# Defect formation energy, maximum shift of a host atom and outward shift of the neighbours of point defects in crystals that contain copper

For 11 point defects in crystals that contain copper, we calculated the defect formation energy, maximum shift of a host atom and outward shift of the neighbours with MACE-MPA-0, running MACE 0.3.16. Here is what came out.

```
crystal	crystal structure	defect	defect formation energy (eV)	max. shift of a host atom (Å)	mean outward shift of neighbours (Å)
Al2CuIr	Cmme	Cu-on-Ir antisite, cell of 32 atoms	2.027	0.1	0.00
CoCu2SnS4	I-42m	Sn vacancy, cell of 31 atoms	1.837	0.1	0.03
CuPd2Sn	P4/mmm	Sn vacancy, cell of 31 atoms	1.676	0.1	-0.04
Li2CuO2	Immm	Cu vacancy, cell of 24 atoms	1.522	0.3	0.16
Al5CuMo2	P4/mmm	Cu vacancy, cell of 31 atoms	1.422	0.0	-0.01
Ba2YCu3O7	Pmmm	Cu vacancy (site 1 of 2), cell of 25 atoms	1.147	0.3	0.11
Ta2AlCu	Pmmm	Ta-on-Cu antisite, cell of 32 atoms	0.401	0.1	0.03
Ga2Cu	P4/mmm	Cu-on-Ga antisite, cell of 24 atoms	0.059	0.1	-0.06
Ba2YCu3O8	P4/mmm	O vacancy (site 3 of 3), cell of 27 atoms	-0.133	0.2	0.07
Al3Ni2Cu	P4mm	Ni-on-Cu antisite, cell of 24 atoms	-0.508	0.1	-0.01
LaCuO2	R-3m	La-on-Cu antisite, cell of 32 atoms	-1.088	0.3	0.29
```

As a rough rule here, the larger the outward shift of the neighbours, the larger the maximum shift of a host atom. The trend does not hold for the Cu vacancy in Al5CuMo2 compared with the Cu-on-Ga antisite in Ga2Cu. With -0.01 Å against -0.06 Å, the Cu vacancy in Al5CuMo2 has the larger outward shift of the neighbours, but its maximum shift of a host atom of 0.0 Å is smaller than that of the Cu-on-Ga antisite in Ga2Cu, which is 0.1 Å. At the top end of the outward shift of the neighbours column is the La-on-Cu antisite in LaCuO2 (0.29 Å), and at the bottom end is the Cu-on-Ga antisite in Ga2Cu (-0.06 Å). For the 4 crystals that contain oxygen, the outward shift of the neighbours comes to 0.16 Å on average, against -0.01 Å for the remaining ones. All defects here are neutral. Their energies refer to atoms exchanged with the pure elements.